The table lists density and lattice parameter a for 6 crystals of space group Pnma that contain iodine, calculated with PET-OMAD-S in UPET 0.3.1. The mean atomic mass is not a calculated result. It follows from the formula.

```
crystal  density (g/cm³)  mean atomic mass (u)  a (Å)
NaCaI3              3.88                 88.75  10.77
RbCaI3              4.18                101.25  10.32
CsCaI3              4.36                110.74  10.46
CsI3                4.61                128.40  10.76
BaI2                5.34                130.38   8.75
BiSeI               7.18                138.28   8.56
```

Of all entries, NaCaI3 shows the lowest density, 3.88 g/cm³, and BiSeI the highest density, 7.18 g/cm³. Here the mean atomic mass follows the density strictly: the two rankings agree for every crystal. The mean density is 4.14 g/cm³ for the 3 crystals that contain calcium and 5.71 g/cm³ for all others.